**Crystals of space group P3m1: densities**

The following table gives densities for 10 crystals of space group P3m1, as calculated by CP2K 2026.2 at the optB88-vdW level. The mean atomic mass listed for each crystal follows directly from its formula.

| crystal | mean atomic mass (u) | density (g/cm³) |
|---|---|---|
| TaNbMo | 123.27 | 11.8 |
| TaMoTe3S | 115.29 | 7.5 |
| GaIn5As5P | 87.45 | 5.1 |
| ZrHfCN | 73.93 | 10.0 |
| BaZrS3 | 64.95 | 4.2 |
| Ga6SbP5 | 57.91 | 4.3 |
| Ca3As4P2Cl4 | 47.97 | 3.2 |
| Al6SbP5 | 36.54 | 2.7 |
| Si3Ge2C5 | 28.96 | 4.3 |
| MoSi3C4 | 28.53 | 4.3 |

A higher mean atomic mass mostly goes with a higher density. One exception: mean atomic mass is 47.97 u for Ca3As4P2Cl4 and 28.53 u for MoSi3C4, while density is 3.2 g/cm³ for Ca3As4P2Cl4 and 4.3 g/cm³ for MoSi3C4, so the density of Ca3As4P2Cl4 is lower despite its higher mean atomic mass.

Density is lower for Ca3As4P2Cl4 than for MoSi3C4. The atoms of Ca3As4P2Cl4 are heavier, so this is due to their larger volume per atom: 24.52 Å³ against 11.13 Å³. The 4 crystals that contain phosphorus have a mean density of 3.8 g/cm³. For the others, the mean is 7.0 g/cm³.